Computed substitution energy and density of states near the Fermi level across oxygen-doped crystals that contain nitrogen

Calculations with PBE in CP2K gave the substitution energy and density of states near the Fermi level of 10 oxygen-doped crystals that contain nitrogen, which are listed here.

```
crystal     crystal structure                     defect  substitution energy (eV)  DOS within 0.4 eV of the Fermi level (states/eV per atom)
Hf5C2N3                  R-3m  O-doped, cell of 30 atoms                      −1.5                                                       0.24
Hf4CN3                  Pm-3m  O-doped, cell of 32 atoms                      −1.0                                                       0.27
Hf2TiN3                  P2/m  O-doped, cell of 24 atoms                      −1.5                                                       0.38
ZrTiN2                   R-3m  O-doped, cell of 32 atoms                      −1.6                                                       0.38
HfTi2N3                 P-3m1  O-doped, cell of 24 atoms                      −1.3                                                       0.39
Ti3CN2                  P-3m1  O-doped, cell of 24 atoms                      −1.7                                                       0.39
TiN                 NiAs type  O-doped, cell of 36 atoms                      −1.9                                                       0.40
MoN                  P6_3/mmc  O-doped, cell of 32 atoms                      −0.3                                                       0.48
Zr6CN3                     R3  O-doped, cell of 30 atoms                      −1.8                                                       0.51
Ti3Al2MoN2               P3m1  O-doped, cell of 32 atoms                      −1.1                                                       0.52
```

The substitution energy varies without clear dependence on the density of states near the Fermi level in this table. Crystals that contain hafnium, 4 in number, average a density of states near the Fermi level of 0.32 states/eV per atom. The rest average 0.45 states/eV per atom. Neutral defects are assumed throughout. The reference for exchanged atoms is the pure elements.